### Values of elastic constant C33 and maximum atomic spin moment for a set of crystals that contain lanthanum

All values in the table come from PBEsol calculations in the unnamed code, and they cover the elastic constant C33 and maximum atomic spin moment of 14 crystals that contain lanthanum.

\begin{tabular}{lrrr}
\hline
crystal & structure & C33 (GPa) & max. spin moment of an atom (μB) \\
\hline
LaSc2RuO6 & R3 & 200 & 0.59 \\
La2CoCuO6 & R-3 & 288 & 0.85 \\
LaMnAs & P4/nmm & 46 & 1.28 \\
La2CoO4 & I4/mmm & 274 & 1.31 \\
Ba2LaRuO6 & R-3 & 173 & 1.49 \\
Ca2LaRuO6 & R-3 & 180 & 1.50 \\
Sr2LaRuO6 & R-3 & 180 & 1.51 \\
La2MnZnO6 & R-3 & 284 & 2.49 \\
CaLa2MnO6 & R-3 & 228 & 2.50 \\
La2MnCdO6 & R-3 & 225 & 2.51 \\
La2MnCoO6 & R-3 & 290 & 2.62 \\
La2MnNiO6 & R-3 & 298 & 2.65 \\
LaScFeBiO6 & R3 & 131 & 3.67 \\
La2InFeO6 & R-3 & 227 & 3.88 \\
\hline
\end{tabular}

The maximum atomic spin moment and the elastic constant C33 don't seem to be related in any clear way here. On average, the elastic constant C33 is 284 GPa for the 3 crystals that contain cobalt and 197 GPa for the others. One caveat: calculations like these can't show that every crystal here can be made, and some exist only on paper.